I calculated the volume per atom, band gap and density of 13 crystals of 5 elements with PBEsol in Quantum ESPRESSO 7.5, and the table below lists the results. Unlike the other columns, the mean atomic mass is not computed but read off the formula.

```
crystal	structure	volume per atom (Å³)	mean atomic mass (u)	band gap (eV)	density (g/cm³)
Al8SiCS2N4	Amm2	13.76	24	0.0	2.836
Cs3LiIBrCl2	P4/mmm	42.62	85	3.4	3.328
Cs3NaIBrCl2	P4/mmm	43.25	87	3.6	3.357
RbTiCuPN	Pmm2	19.94	48	0.4	4.028
K3TaNb2B2O12	Amm2	13.11	35	2.3	4.419
AlGa2In2BAs6	Cm	22.64	71	0.3	5.235
KNaTaNbO6	F-43m	12.48	43	1.9	5.746
SrMgHfTiO6	Pmmm	12.47	43	2.1	5.782
Sc2AlGaInN5	Imm2	10.55	37	1.4	5.845
Ba2SrCaNb4O12	I4/mmm	13.18	48	0.0	6.084
BaSrHfTiO6	P4/mmm	13.21	55	1.8	6.881
TaNbVC2N	Pm	10.85	60	0.0	9.256
Ta2Nb2RuMoN6	P-6	11.05	69	0.0	10.375
```

As a rough rule, a larger volume per atom comes with a lower density in these crystals. I note BaSrHfTiO6 as an exception. Against KNaTaNbO6, it has the larger volume per atom (13.21 Å³ against 12.48 Å³), while its density is higher (6.881 g/cm³ against 5.746 g/cm³). For BaSrHfTiO6 the mean atomic mass is 55 u, against 43 u for KNaTaNbO6. This is why BaSrHfTiO6 is denser, even with its larger volume per atom. Cs3NaIBrCl2 and Al8SiCS2N4 likewise do not fit. I get a larger volume per atom for Cs3NaIBrCl2 (43.25 Å³) than for Al8SiCS2N4 (13.76 Å³), and still the density of Cs3NaIBrCl2 (3.357 g/cm³) is higher than that of Al8SiCS2N4 (2.836 g/cm³). The higher density of Cs3NaIBrCl2 comes from its heavier atoms. The mean atomic mass is 87 u for Cs3NaIBrCl2 and 24 u for Al8SiCS2N4, which more than makes up for the larger volume per atom of Cs3NaIBrCl2. Averaged over the 5 crystals that contain niobium, the volume per atom is 12.13 Å³. For the rest it is 22.30 Å³.